This entry collects mean nearest-neighbour distance and band gap for 13 crystals of three elements. The values come from PBE+U calculations carried out in the unnamed code.

```
crystal	structure	mean nearest-neighbour distance (Å)	band gap (eV)
CaMg4Sc	F-43m	3.1697	0.00
NbWO4	Cmmm	2.0072	0.00
WMo2Se9	P-3m1	2.4541	0.00
Cu2TeSe	P-6m2	2.6415	0.00
DyNiSb	half-Heusler	2.7616	0.00
SrCeO3	P3m1	2.3077	2.18
LiInO2	R-3m	2.2307	2.25
MgV2O6	Amm2	1.7666	2.32
PbZrO3	cubic perovskite	2.2666	2.33
SnSiO4	F-43m	1.6709	2.79
TiSiO4	P4_122	1.6872	3.76
TiSiO4	F-43m	1.6619	4.10
ZrSiO4	F-43m	1.6882	4.89
```

As a rule, though not always, a larger band gap comes with a smaller mean nearest-neighbour distance. SrCeO3 and NbWO4 run against this trend. The band gap of SrCeO3 is larger (2.18 eV versus 0.00 eV), while its mean nearest-neighbour distance is larger (2.3077 Å versus 2.0072 Å). Crystals that contain silicon, of which there are 4, have a mean band gap of 3.88 eV. The rest average 1.01 eV.